**Calculated volume per atom and minimum direct gap of crystals of space group I4/mcm that contain selenium**

The volume per atom and minimum direct gap given here for 11 crystals of space group I4/mcm that contain selenium are calculated values, obtained with r2SCAN in VASP 6.6.1. The mean atomic mass listed in the table is obtained from the formula alone.

| crystal | volume per atom (Å³) | mean atomic mass (u) | minimum direct gap (eV) |
|---|---|---|---|
| InTlSe2 | 28.819 | 119.3 | 1.0 |
| ScTlSe2 | 28.928 | 101.8 | 1.6 |
| InAgSe2 | 23.831 | 95.2 | 0.3 |
| YTlSe2 | 30.146 | 112.8 | 1.9 |
| TlBiSe2 | 30.665 | 142.8 | 0.9 |
| GaTlSe2 | 26.700 | 108.0 | 0.8 |
| MgPbSe2 | 24.677 | 97.4 | 0.3 |
| LiInSe2 | 23.961 | 69.9 | 1.9 |
| Na3SeO4F | 12.664 | 25.7 | 4.5 |
| K3SeO4F | 16.835 | 31.0 | 4.9 |
| CdPbSe2 | 25.424 | 119.4 | 0.3 |

In most cases, the mean atomic mass is higher where the volume per atom is larger. The tendency is not followed by ScTlSe2 and CdPbSe2. Although the volume per atom of ScTlSe2 is larger (28.928 Å³ against 25.424 Å³), its mean atomic mass is lower than that of CdPbSe2 (101.8 u against 119.4 u).